### Minimum optical phonon frequency and minimum direct gap in a set of crystals that contain chlorine

Using the unnamed code with r2SCAN+D3(BJ), we calculated the minimum optical phonon frequency and minimum direct gap for 18 crystals that contain chlorine. The table shows what came out.

| crystal | min. optical phonon at Γ (cm⁻¹) | minimum direct gap (eV) |
|---|---|---|
| C5Cl4 (P2_1/c) | 19 | 2.319 |
| C4S3Cl4 (P-1) | 40 | 2.079 |
| H5C9SClO (P-1) | 57 | 1.432 |
| BiTeCl (P6_3mc) | 19 | 1.557 |
| KNa2Cl3 (Immm) | 77 | 5.811 |
| Cu2GeCl6 (R-3) | 51 | 0.651 |
| MgCdCl4 (C2/m) | 74 | 4.839 |
| C8NCl4 (P-1) | 32 | 1.263 |
| CdCl2 (R-3m) | 135 | 4.376 |
| CdHgCl4 (C2/m) | 36 | 3.077 |
| MgCl2 (CdI2 type) | 163 | 6.422 |
| H5C9Cl (P-1) | 25 | 1.271 |
| SrClF (P4/nmm) | 109 | 6.490 |
| BaClF (P4/nmm) | 83 | 5.931 |
| BiCl (C2/m) | 30 | 0.835 |
| CdCl2 (CdI2 type) | 137 | 4.376 |
| La2SeCl2F2 (R-3m) | 56 | 3.054 |
| Au5HCl4 (I4/mmm) | -476 | 0.221 |

As a rule of thumb for this table, the minimum optical phonon frequency is higher in crystals whose minimum direct gap is larger. C5Cl4 and Cu2GeCl6 go against this. Although C5Cl4 has the larger minimum direct gap of the two, 2.319 eV against 0.651 eV, its minimum optical phonon frequency is lower, 19 cm⁻¹ against 51 cm⁻¹. Averaged over the 3 crystals that contain hydrogen, the minimum direct gap is 0.975 eV. For the rest it is 3.539 eV. SrClF has the largest minimum direct gap here, 6.490 eV, while Au5HCl4 has the smallest minimum direct gap, 0.221 eV. A short word on reading the phonon frequencies below: where a value is negative, the frequency is in fact imaginary, which means the structure is unstable in this form.